Listed here are 8 films with (100) faces together with their density of states near the Fermi level, work function and mean nearest-neighbour distance, each calculated with PBEsol in the unnamed plane-wave code.

```
crystal             crystal structure                     film  DOS within 0.2 eV of the Fermi level (states/eV per atom)  work function (eV)  mean nearest-neighbour distance (Å)
Nb2Ni(100)                     I4/mcm                    9.2 Å                                                       1.22                3.77                               2.5163
Ga3Ir(100)                   P4_2/mnm                   13.0 Å                                                       0.39                4.79                               2.4366
NiPdGe2(100)                        –   9 Å, Ni at the surface                                                       0.49                4.69                               2.3745
Na2LaSn(100)                        –  10 Å, La at the surface                                                       0.95                2.87                               3.2048
CaNiGe(100)                    P4/nmm                   10.3 Å                                                       0.80                3.34                               2.5077
InNi2Pd2SnSb2(100)                  –   7 Å, Sn at the surface                                                       0.47                4.46                               2.5483
Na3Sn(100)                          –  10 Å, Na at the surface                                                       0.59                2.96                               3.1943
YCu2(100)                        Imma                    8.5 Å                                                       0.65                3.75                               2.5601
```

In most cases, a crystal with a larger work function has a lower density of states near the Fermi level. Nb2Ni(100) and Na3Sn(100) run against this tendency. Nb2Ni(100) has the larger work function of the two (3.77 eV against 2.96 eV), yet its density of states near the Fermi level is higher (1.22 states/eV per atom against 0.59 states/eV per atom). A similar work function does not imply a similar density of states near the Fermi level: Nb2Ni(100) (3.77 eV) and YCu2(100) (3.75 eV) have values of the density of states near the Fermi level of 1.22 states/eV per atom and 0.65 states/eV per atom. Of the crystals in the table, Nb2Ni(100) has the highest density of states near the Fermi level (1.22 states/eV per atom) and Ga3Ir(100) the lowest (0.39 states/eV per atom).